# A comparison of defect formation energy and maximum shift of a host atom among nitrogen interstitials

Here we give the defect formation energy and maximum shift of a host atom for 10 nitrogen interstitials. These are calculated values, obtained with MACE-MPA-0 in MACE 0.3.16.

| crystal | crystal structure | defect | defect formation energy (eV) | max. shift of a host atom (Å) |
|---|---|---|---|---|
| Al5Ag2 | R-3m | N interstitial, cell of 29 atoms | -1.047 | 0.218 |
| Ta2NbN3 | P-62c | N interstitial, cell of 37 atoms | 0.156 | 0.179 |
| AlIn3PN3 | P3m1 | N interstitial, cell of 33 atoms | 1.049 | 1.059 |
| NbSi2 | P6_422 | N interstitial, cell of 28 atoms | 1.261 | 0.274 |
| Sc2GaIn2N5 | Cm | N interstitial, cell of 31 atoms | 2.164 | 0.667 |
| HfC | rock salt | N interstitial, cell of 33 atoms | 2.280 | 0.333 |
| Sc3AlN4 | I4/mmm | N interstitial, cell of 33 atoms | 2.491 | 0.645 |
| Ti2N | P4_2/mnm | N interstitial, cell of 25 atoms | 2.553 | 0.069 |
| GaAl3N4 | P-42m | N interstitial, −3% biaxial strain in the (001) plane, cell of 33 atoms | 4.343 | 0.654 |
| AlN | I4/mmm | N interstitial, −2% biaxial strain in the (001) plane, cell of 33 atoms | 6.165 | 0.636 |

No clear relation between maximum shift of a host atom and defect formation energy shows up in this table. Averaged over the 7 crystals that contain nitrogen, the defect formation energy is 2.703 eV. For the remaining crystals the mean is 0.831 eV.

All defects considered here are neutral. Their energies refer to exchanging atoms with the pure elements.